**Summary of computed mean nearest-neighbour distance, formation energy and density for crystals of space group I-4 that contain lead**

For 13 crystals of space group I-4 that contain lead, the mean nearest-neighbour distance, formation energy and density were calculated with PET-OMat-S using UPET. The results are given in the table below. The mean atomic mass was not calculated but followed directly from the formula of each crystal.

| crystal | mean nearest-neighbour distance (Å) | mean atomic mass (u) | formation energy (eV/atom) | density (g/cm³) |
|---|---|---|---|---|
| HfGe5Pb4 | 2.73 | 137 | 0.32 | 6.981 |
| Ge5SnPb4 | 2.74 | 131 | 0.21 | 6.651 |
| ZrGe5Pb4 | 2.74 | 128 | 0.30 | 6.492 |
| Au2GePbSe4 | 2.56 | 124 | −0.14 | 7.060 |
| Ag2SnPbSe4 | 2.67 | 107 | −0.28 | 5.670 |
| Ag2GePbSe4 | 2.56 | 101 | −0.24 | 5.669 |
| Cu2GePbSe4 | 2.52 | 90 | −0.22 | 5.760 |
| ZnCu2PbSe4 | 2.47 | 89 | −0.33 | 6.036 |
| SiSnPb2P4 | 2.47 | 86 | 0.05 | 5.514 |
| Si2Ge4SnPb | 2.51 | 84 | 0.11 | 5.337 |
| ZnCu2PbS4 | 2.35 | 66 | −0.38 | 5.178 |
| Si4GePbN8 | 1.78 | 36 | −0.48 | 5.325 |
| Si5PbN8 | 1.77 | 33 | −0.61 | 4.989 |

The mean atomic mass tended to be higher where the mean nearest-neighbour distance was larger, with some exceptions. Compared with HfGe5Pb4, ZrGe5Pb4 had a larger mean nearest-neighbour distance (2.74 Å against 2.73 Å) but a lower mean atomic mass (128 u against 137 u), contrary to the trend.